# Table of minimum direct gaps for crystals that contain oxygen

The table lists minimum direct gaps for 8 crystals that contain oxygen, calculated with HSE06 in VASP. Geometries come from an earlier relaxation with PBEsol. The mean atomic mass is fixed by the formula and is not a result of the runs.

```
crystal   structure  minimum direct gap (eV)  mean atomic mass (u)
Zn2GeO4       I-42d                     3.85                 38.20
LiO            Pnma                     5.34                 11.47
TaCuO3         Cmcm                     2.62                 58.50
Si3GeO8        Pmmm                     6.01                 23.74
CO2          P6_322                     8.01                 14.67
ZrTiO4       P2_1/m                     4.58                 33.85
La2Ti2O7      Fd-3m                     4.36                 44.14
Ba3Pb2O7     I4/mmm                     1.90                 78.20
```

Minimum direct gap tends to be smaller where mean atomic mass is higher. Si3GeO8 and LiO go against this: Si3GeO8 has the higher mean atomic mass (23.74 u against 11.47 u) but the larger minimum direct gap (6.01 eV against 5.34 eV). The largest minimum direct gap belongs to CO2 (8.01 eV), the smallest minimum direct gap to Ba3Pb2O7 (1.90 eV).